# Crystals of the Cu3Au type that contain platinum: lattice parameter a and Poisson's ratio

Listed are 8 crystals of the Cu3Au type that contain platinum with their lattice parameter a and Poisson's ratio, as calculated with r2SCAN in the unnamed code.

| crystal | a (Å) | Poisson's ratio |
|---|---|---|
| GaPt3 | 3.908 | 0.337 |
| InPt3 | 4.014 | 0.355 |
| AlPt3 | 3.889 | 0.320 |
| PdPt3 | 3.928 | 0.389 |
| ThPt3 | 4.217 | 0.389 |
| Ni3Pt | 3.624 | 0.317 |
| PtIr3 | 3.867 | 0.277 |
| Cu3Pt | 3.685 | 0.354 |

- Where the Poisson's ratio is higher, the lattice parameter a is mostly larger as well.
- An exception: the Poisson's ratio of Cu3Pt is higher than that of AlPt3 (0.354 against 0.320), whereas its lattice parameter a is smaller (3.685 Å against 3.889 Å).
- The lattice parameter a ranges from 3.624 Å for Ni3Pt to 4.217 Å for ThPt3.
- Replacing one element by the next in its group raises the lattice parameter a each time: AlPt3 3.889 Å, GaPt3 3.908 Å, InPt3 4.014 Å.